Calculated band gaps of crystals of space group C2/c

The following table presents calculated values of the band gaps for 6 crystals of space group C2/c. The calculations were performed in VASP with AM05. Structural relaxation had been carried out beforehand with r2SCAN, and the resulting structures were used without further change. The column for the mean atomic mass is derived from the formula of each crystal rather than from the calculations.

```
crystal    mean atomic mass (u)  band gap (eV)
ScAsS2                       46           0.00
Ta2O5                        63           3.15
CaZnSi2O6                    26           4.29
Ga2GeO5                      37           2.76
Sc2GeO5                      30           4.32
ScBiS2                       80           0.00
```

A mean band gap of 1.44 eV is found for the 3 crystals that contain scandium, compared with 3.40 eV for the rest of the table. As a general tendency, rather than a rule, the crystals with a higher mean atomic mass are those with a smaller band gap. The tendency does not hold for Ta2O5 and ScAsS2. The mean atomic mass is 63 u for Ta2O5 and 46 u for ScAsS2, but the band gap of Ta2O5, 3.15 eV, is larger than the 0.00 eV of ScAsS2. It is generally the case that AM05 yields band gaps smaller than those obtained by measurement.